# Titanium vacancies: density of states near the Fermi level and defect formation energy

For 10 titanium vacancies, the density of states near the Fermi level and defect formation energy were calculated with r2SCAN using the unnamed code, and the results are collected in the table below.

| crystal | crystal structure | defect | DOS within 0.4 eV of the Fermi level (states/eV per atom) | defect formation energy (eV) |
|---|---|---|---|---|
| Ti3Sn | Cu3Au type | Ti vacancy, cell of 31 atoms | 1.4 | 1.26 |
| Ti3MoSi4 | Pmmm | Ti vacancy (site 1 of 3), −1.5% biaxial strain in the (010) plane, cell of 31 atoms | 0.5 | 1.61 |
| Ti5Ga4 | P6_3/mcm | Ti vacancy (14-fold site), cell of 35 atoms | 0.9 | 1.69 |
| TiPdGe | P-62m | Ti vacancy, cell of 26 atoms | 0.6 | 2.38 |
| Ti2NbAl9 | C2/m | Ti vacancy, cell of 35 atoms | 0.3 | 2.65 |
| Zr3Ti3SiGe2 | P-62m | Ti vacancy, cell of 26 atoms | 0.8 | 3.19 |
| Ti5Ru4W | P4/mmm | Ti vacancy (site 1 of 3), cell of 39 atoms | 0.6 | 4.56 |
| Ti2NbWO8 | Pm | Ti vacancy (site 1 of 2), cell of 23 atoms | 0.1 | 5.22 |
| TiTaC2 | R-3m | Ti vacancy, cell of 27 atoms | 0.2 | 6.42 |
| HfTi5W2C8 | C2/m | Ti vacancy (site 1 of 3), cell of 31 atoms | 0.3 | 7.11 |

There is a general tendency for the defect formation energy to be lower where the density of states near the Fermi level is higher, although the pattern is not strict. One departure from the trend involves the Ti vacancy in Zr3Ti3SiGe2 and the Ti vacancy in Ti3MoSi4. The density of states near the Fermi level is 0.8 states/eV per atom for the Ti vacancy in Zr3Ti3SiGe2 and 0.5 states/eV per atom for the Ti vacancy in Ti3MoSi4, whereas the defect formation energy is 3.19 eV and 1.61 eV respectively, so the defect formation energy of the Ti vacancy in Zr3Ti3SiGe2 is higher despite its higher density of states near the Fermi level. If the table is divided according to whether the crystals contain tungsten, the 3 that do have a mean defect formation energy of 5.63 eV and the rest 2.74 eV.

The defects considered carry no charge. Their energies assume that atoms are exchanged with the pure elements.